**Estimated Vickers hardness, Debye temperature and minimum optical phonon frequency for a set of crystals of space group Pm that contain arsenic**

The 7 crystals of space group Pm that contain arsenic in the table are listed with their estimated Vickers hardness, Debye temperature and minimum optical phonon frequency. These were obtained from calculations with PET-OMat-S in UPET 0.3.1.

```
crystal      estimated Vickers hardness (GPa)  elastic Debye temperature (K)  min. optical phonon at Γ (cm⁻¹)
Al8As5P3                                 6.32                         426.88                            60.86
Al8SbAs7                                 5.80                         368.90                            57.01
Al4SbAs2P                                5.39                         364.94                            50.98
AlGa5SbAs5                               5.41                         307.23                            49.73
In2B2AsP3                                4.06                         301.56                            20.34
AlIn5SbAs4P                              3.77                         240.61                            33.00
GaIn3Sb2AsP                              3.87                         235.30                            37.89
```

The estimated Vickers hardness and the minimum optical phonon frequency tend to rise together. AlGa5SbAs5 and Al4SbAs2P run against this tendency. AlGa5SbAs5 has the higher estimated Vickers hardness, 5.41 GPa against 5.39 GPa, but its minimum optical phonon frequency, 49.73 cm⁻¹, is lower than the 50.98 cm⁻¹ of Al4SbAs2P. For the 3 crystals that contain indium, the minimum optical phonon frequency averages 30.41 cm⁻¹, compared with 54.64 cm⁻¹ for all others.